For 10 crystals of space group P31m, the lattice parameter a, shear modulus and density were calculated with MACE at the MACE-MPA-0+D3(BJ) level and are given in the table.

| crystal | a (Å) | shear modulus (GPa) | density (g/cm³) |
|---|---|---|---|
| Al2InSi3C3N3 | 5.46 | 114.4 | 4.16 |
| AlIn2Si3C3N3 | 5.55 | 96.4 | 4.94 |
| Al2Ga9InSe3S9 | 6.32 | 22.6 | 3.93 |
| AlGa9In2Se3S9 | 6.37 | 22.1 | 4.12 |
| Ga9In3TeSe2S9 | 6.47 | 20.8 | 4.37 |
| Al4TeSe2S | 6.51 | 16.2 | 3.49 |
| Al2GaIn9Se12 | 6.88 | 15.7 | 5.05 |
| AlGa2In9Se12 | 6.88 | 15.7 | 5.14 |
| SiGeBi2Te6 | 7.24 | 15.6 | 6.65 |
| Ga3In9Te2Se9S | 6.92 | 14.1 | 5.30 |

Crystals with a larger lattice parameter a mostly have a lower shear modulus. SiGeBi2Te6 has a larger lattice parameter a than Ga3In9Te2Se9S (7.24 Å against 6.92 Å), but its shear modulus is higher (15.6 GPa against 14.1 GPa).

The 7 crystals that contain selenium have a mean shear modulus of 18.2 GPa. For the others, the mean is 75.5 GPa. Of all crystals in the table, Al2InSi3C3N3 has the highest shear modulus, at 114.4 GPa. Ga3In9Te2Se9S has the lowest, at 14.1 GPa. It should be kept in mind that these calculations do not establish whether each crystal can be made, and some are known only on paper.